Survey of crystals that contain iodine: formation energy, density, longitudinal speed of sound and Debye temperature

The table lists the formation energy, density, longitudinal speed of sound and Debye temperature of 18 crystals that contain iodine, all calculated with PET-OMAD-S in UPET 0.3.1.

| crystal | formation energy (eV/atom) | density (g/cm³) | longitudinal speed of sound (km/s) | elastic Debye temperature (K) |
|---|---|---|---|---|
| Sr4IBr7 (Cm) | -2.19 | 3.82 | 2.3 | 120.21 |
| Rb2IBr (P4/mmm) | -1.71 | 3.51 | 2.4 | 121.60 |
| RbI (rock salt) | -1.60 | 3.63 | 2.2 | 106.64 |
| K3NaI4 (Pm-3m) | -1.51 | 3.31 | 2.5 | 131.33 |
| Na4I3Cl (Pm-3m) | -1.45 | 3.45 | 3.0 | 178.09 |
| Na4I3Br (Pm-3m) | -1.43 | 3.66 | 2.8 | 168.85 |
| Sr2BIN2 (R-3m) | -1.38 | 4.16 | 3.8 | 199.92 |
| LiI (wurtzite) | -1.33 | 3.50 | 2.3 | 107.38 |
| La3SiI5 (P-1) | -1.30 | 5.10 | 1.9 | 99.00 |
| CsPbI3 (cubic perovskite) | -1.12 | 4.92 | 2.3 | 107.23 |
| Cs2AgSbI6 (P4/mmm) | -0.92 | 4.95 | 2.5 | 128.52 |
| K4H3I (Pm-3m) | -0.44 | 1.87 | 3.9 | 234.78 |
| Cu2HgI4 (I-42m) | -0.35 | 6.21 | 2.2 | 121.49 |
| Li4H3I (Pm-3m) | -0.34 | 2.09 | 5.0 | 365.61 |
| Na4H3I (Pm-3m) | -0.30 | 2.06 | 4.0 | 278.10 |
| CuAg3I4 (P-43m) | -0.28 | 5.85 | 2.8 | 118.17 |
| Sn2SbI (P-6m2) | -0.20 | 6.17 | 3.0 | 167.45 |
| AgAuI2 (P3m1) | -0.14 | 7.02 | 2.6 | 95.82 |

Crystals with a higher longitudinal speed of sound mostly have a higher Debye temperature as well. Compare AgAuI2 with Cu2HgI4: a higher longitudinal speed of sound for AgAuI2 (2.6 km/s against 2.2 km/s) comes with a lower Debye temperature (95.82 K against 121.49 K). The series Li4H3I 5.0 km/s, Na4H3I 4.0 km/s, K4H3I 3.9 km/s replaces one element by the next one down its group. The longitudinal speed of sound decreases at every step. Averaged over the 3 crystals that contain hydrogen, the longitudinal speed of sound is 4.3 km/s. For the remaining crystals it is 2.6 km/s. Of all entries, Li4H3I shows the highest longitudinal speed of sound and La3SiI5 the lowest longitudinal speed of sound.